MACE-MPA-0 calculations in MACE 0.3.16 give the shear modulus and elastic constant C11 of the 12 crystals of space group R3m listed here.

```
crystal,shear modulus (GPa),C11 (GPa)
TaNb2MoC3,92,485.1
NiCu2Pt,70,308.2
HfTiWC,52,295.2
Co2Ni2IrSi10,53,251.8
Zr3Sn2Pb5O15,39,208.7
TaCoSi2Ge2,56,181.2
Al5As2P3,40,152.8
Si8SnC,31,124.3
Ge9Sn,35,120.2
MgMnSeS,34,117.4
AlIn4As3P2,25,104.1
Al2Ga2Sb3As,26,91.5
```

As a rule, where the elastic constant C11 is higher, the shear modulus is higher too. Against this tendency, HfTiWC has a higher elastic constant C11 than TaCoSi2Ge2 (295.2 GPa against 181.2 GPa) and yet a lower shear modulus (52 GPa against 56 GPa). Averaged over the 3 crystals that contain carbon, the elastic constant C11 is 301.5 GPa, against 170.7 GPa for the others. The elastic constant C11 ranges from 91.5 GPa for Al2Ga2Sb3As to 485.1 GPa for TaNb2MoC3.

Such calculations leave open whether all of these crystals can be made. Several exist only on paper.